The table lists the maximum shift of a host atom and outward shift of the neighbours of 19 point defects in crystals that contain arsenic, calculated with PET-OMat-S in UPET.

| crystal | crystal structure | defect | max. shift of a host atom (Å) | mean outward shift of neighbours (Å) |
|---|---|---|---|---|
| GaInAsP | R3m | Ga vacancy, cell of 27 atoms | 2.24 | −0.613 |
| AlInAs2 | P-4m2 | Al vacancy, cell of 31 atoms | 0.31 | −0.283 |
| GaAs | Cmc2_1 | Ga vacancy, +1% biaxial strain in the (10-10) plane, cell of 31 atoms | 0.25 | −0.243 |
| AlGaAsN | P3m1 | As vacancy (next to 1 Al and 3 Ga), cell of 31 atoms | 0.32 | −0.241 |
| Ca2Al3As3 | P4mm | Ca vacancy (next to 8 Al and 4 As), cell of 31 atoms | 0.37 | −0.214 |
| In6As5P | P3m1 | As vacancy (site 4 of 5), cell of 35 atoms | 0.22 | −0.204 |
| WMoAsP3 | Cm | P vacancy (next to 1 P), cell of 35 atoms | 0.20 | −0.176 |
| SrFe2As2 | I4/mmm | Fe vacancy, cell of 24 atoms | 0.18 | −0.165 |
| ZnSnAsP | P3m1 | As vacancy, cell of 35 atoms | 0.35 | −0.154 |
| Al5InAs6 | Cm | As vacancy (site 6 of 6), cell of 23 atoms | 0.70 | −0.097 |
| Al2InAs2P | P3m1 | P-on-As antisite (next to 3 Al and 1 In), cell of 54 atoms | 0.07 | −0.067 |
| Ga2In4As3P3 | Cm | P-on-Ga antisite (next to 1 As and 3 P), cell of 36 atoms | 0.23 | 0.000 |
| AlGaInAs3 | P3m1 | As-on-In antisite, cell of 24 atoms | 0.08 | 0.002 |
| Nb2AsP | Imm2 | As-on-Nb antisite (next to 2 As and 4 P), cell of 36 atoms | 0.11 | 0.051 |
| InPd5As | P4/mmm | Pd-on-As antisite, cell of 28 atoms | 0.09 | 0.090 |
| In4SbAsP2 | R3m | Sb-on-As antisite, cell of 32 atoms | 0.13 | 0.114 |
| Al4As3P | Pmm2 | As-on-Al antisite (next to 4 As), cell of 32 atoms | 0.14 | 0.129 |
| Ga5SbAs2P2 | R3m | Sb-on-As antisite (site 1 of 2), cell of 30 atoms | 0.18 | 0.133 |
| Ni4As3Se5 | R3 | As-on-Ni antisite (next to 3 As and 3 Se), cell of 24 atoms | 0.20 | 0.187 |

The outward shift of the neighbours ranges from −0.613 Å for the Ga vacancy in GaInAsP to 0.187 Å for the As-on-Ni antisite in Ni4As3Se5. In most cases, a crystal with a larger maximum shift of a host atom has a smaller outward shift of the neighbours. The As-on-Ni antisite in Ni4As3Se5 goes against this tendency. Its maximum shift of a host atom is larger than that of the P-on-As antisite in Al2InAs2P (0.20 Å against 0.07 Å), yet its outward shift of the neighbours, 0.187 Å, is larger than the −0.067 Å of the P-on-As antisite in Al2InAs2P.